**Computed maximum zone-centre phonon frequency without LO shift and bulk modulus for crystals that contain gallium**

Calculated maximum zone-centre phonon frequency without LO shift and bulk modulus (method PET-OMat-S+D3(BJ), code UPET 0.3.1) are tabulated for 11 crystals that contain gallium.

```
crystal           max. phonon at Γ, no LO shift (cm⁻¹)  bulk modulus (GPa)
GaIn3Se3S (Cm)                                   277.1               29.49
Al3Ga5Se8 (P3m1)                                 406.8               29.51
Ga4Se3S (P3m1)                                   320.8               32.05
GaTlSeS (P-6m2)                                  307.3               28.73
Al6GaSbAs6 (R3m)                                 385.3               67.53
Ga4Te3S (P3m1)                                   287.8               25.04
AlGa4N5 (Cm)                                     719.3              180.44
Ga8Te2Se3S3 (Cm)                                 310.5               29.17
AlGa2SbP2 (Cm)                                   432.8               70.20
GaInS2 (P6_3mc)                                  318.1               31.90
Al4GaAs4P (R3m)                                  441.4               74.28
```

AlGa4N5 has the highest maximum zone-centre phonon frequency without LO shift in the table (719.3 cm⁻¹), and GaIn3Se3S has the lowest maximum zone-centre phonon frequency without LO shift (277.1 cm⁻¹). Where the maximum zone-centre phonon frequency without LO shift is higher, the bulk modulus is usually higher too. Al3Ga5Se8 has a higher maximum zone-centre phonon frequency without LO shift than Ga4Se3S, 406.8 cm⁻¹ against 320.8 cm⁻¹, but a lower bulk modulus, 29.51 GPa against 32.05 GPa. This runs against the trend. These calculations do not show whether all of these crystals can be made. Some exist only on paper.